Computed density, volume per atom and band gap of crystals of four elements

The table below covers 10 crystals of four elements. Its columns give the density, volume per atom and band gap. None of these values was measured. They come from PBE+D3(BJ) calculations in CP2K 2026.2. The mean atomic mass is not a calculated result. It follows from the formula.

```json
[
  {"crystal": "CsSnIBr2", "structure": "Amm2", "mean atomic mass (u)": 107.67, "density (g/cm³)": 4.198, "volume per atom (Å³)": 42.590, "band gap (eV)": 0.30},
  {"crystal": "Ga2In5SbAs6", "structure": "R3m", "mean atomic mass (u)": 91.77, "density (g/cm³)": 5.419, "volume per atom (Å³)": 28.121, "band gap (eV)": 0.00},
  {"crystal": "ZnAlCuBi2", "structure": "Pmmm", "mean atomic mass (u)": 114.77, "density (g/cm³)": 8.275, "volume per atom (Å³)": 23.032, "band gap (eV)": 0.00},
  {"crystal": "Cd6TeSe2S3", "structure": "P4/mmm", "mean atomic mass (u)": 88.02, "density (g/cm³)": 6.480, "volume per atom (Å³)": 22.554, "band gap (eV)": 0.00},
  {"crystal": "Al2Ga3As4P", "structure": "R3m", "mean atomic mass (u)": 59.38, "density (g/cm³)": 4.393, "volume per atom (Å³)": 22.444, "band gap (eV)": 0.87},
  {"crystal": "Ga2InB2As5", "structure": "I-4m2", "mean atomic mass (u)": 65.05, "density (g/cm³)": 5.416, "volume per atom (Å³)": 19.945, "band gap (eV)": 0.20},
  {"crystal": "K2BiSbF12", "structure": "Cmmm", "mean atomic mass (u)": 39.81, "density (g/cm³)": 3.688, "volume per atom (Å³)": 17.923, "band gap (eV)": 2.81},
  {"crystal": "CsPH2O4", "structure": "P2_1", "mean atomic mass (u)": 28.74, "density (g/cm³)": 3.191, "volume per atom (Å³)": 14.954, "band gap (eV)": 5.20},
  {"crystal": "Ba2SrSn3O9", "structure": "P-3m1", "mean atomic mass (u)": 57.49, "density (g/cm³)": 6.600, "volume per atom (Å³)": 14.465, "band gap (eV)": 0.28},
  {"crystal": "LiGeNO", "structure": "Pca2_1", "mean atomic mass (u)": 27.39, "density (g/cm³)": 4.137, "volume per atom (Å³)": 10.996, "band gap (eV)": 3.38}
]
```

- Of all crystals here, ZnAlCuBi2 has the highest density: 8.275 g/cm³. CsPH2O4 has the lowest density: 3.191 g/cm³.
- Compare the density with the band gap. On the whole, a higher density comes with a smaller band gap.
- Compare Ba2SrSn3O9 with Ga2In5SbAs6. The density is 6.600 g/cm³ for Ba2SrSn3O9 and 5.419 g/cm³ for Ga2In5SbAs6. By the tendency, you would expect the opposite of what we find: the band gap of Ba2SrSn3O9 is larger, 0.28 eV against 0.00 eV.
- CsSnIBr2 and LiGeNO have nearly the same density, 4.198 g/cm³ and 4.137 g/cm³. Their band gap differs clearly: 0.30 eV against 3.38 eV.